Calculated mean nearest-neighbour distance and minimum optical phonon frequency of crystals that contain indium

Mean nearest-neighbour distance and minimum optical phonon frequency, calculated with r2SCAN in the unnamed plane-wave code, for 10 crystals that contain indium. Values are below.

```
crystal   structure  mean nearest-neighbour distance (Å)  min. optical phonon at Γ (cm⁻¹)
InBi       wurtzite                                2.923                               20
InSb       wurtzite                                2.836                               32
AlIn6Sb7         R3                                2.777                               47
GaIn6Sb7         R3                                2.773                               47
InAs       wurtzite                                2.643                               42
GaIn5As6       P3m1                                2.596                               29
Er3InN        Pm-3m                                2.582                               97
InCuSe2       I-42d                                2.472                               58
ScIn3C3    P6_3/mmc                                2.277                               52
In3AsN2       I-4m2                                2.270                               63
```

Crystals with a larger mean nearest-neighbour distance mostly have a lower minimum optical phonon frequency. Not without exceptions. Not all pairs follow. For AlIn6Sb7, mean nearest-neighbour distance is 2.777 Å and minimum optical phonon frequency is 47 cm⁻¹. For GaIn5As6, mean nearest-neighbour distance is 2.596 Å and minimum optical phonon frequency is 29 cm⁻¹. So the larger mean nearest-neighbour distance comes with the higher minimum optical phonon frequency here. A further exception is Er3InN versus ScIn3C3. Er3InN has mean nearest-neighbour distance 2.582 Å and minimum optical phonon frequency 97 cm⁻¹. ScIn3C3 has mean nearest-neighbour distance 2.277 Å and minimum optical phonon frequency 52 cm⁻¹. The larger mean nearest-neighbour distance goes with the higher minimum optical phonon frequency here too. Mean nearest-neighbour distance runs from 2.270 Å for In3AsN2 up to 2.923 Å for InBi. One element changes down a group: InAs 2.643 Å, InSb 2.836 Å, InBi 2.923 Å. Mean nearest-neighbour distance rises at each step. Mean nearest-neighbour distance is almost equal for GaIn5As6 and Er3InN, at 2.596 Å and 2.582 Å. But minimum optical phonon frequency is 29 cm⁻¹ for GaIn5As6 and 97 cm⁻¹ for Er3InN.